Crystals that contain sulfur: band gap and effective hole mass

Listed below are band gap and effective hole mass of 9 crystals that contain sulfur. All values were calculated with EV93 using VASP. Before these calculations, all structures had been relaxed with HSE06.

```
crystal	band gap (eV)	hole mass (mₑ)
ZnIn4As4S (R3m)	0.359	0.11
ZnGa4As4S (R3m)	1.073	0.18
Sc2TeS2 (Immm)	1.090	0.30
Zn2HgS3 (P1)	1.176	0.62
Sc4ZnAs4S (R3m)	1.612	2.40
ZnAl4As4S (R3m)	1.940	0.35
AlGaAg2S4 (P222_1)	2.107	0.91
AlGaAg2S4 (I-4)	2.149	0.94
Li2SeC2SN2 (P1)	4.459	1.72
```

Where the band gap is larger, the effective hole mass is mostly larger too. An exception is AlGaAg2S4 (P222_1). Its band gap, 2.107 eV, is larger than that of Sc4ZnAs4S, 1.612 eV, but its effective hole mass, 0.91 mₑ, is smaller than the 2.40 mₑ of Sc4ZnAs4S. The band gap averages 1.232 eV among the 5 crystals that contain zinc and 2.451 eV among the rest.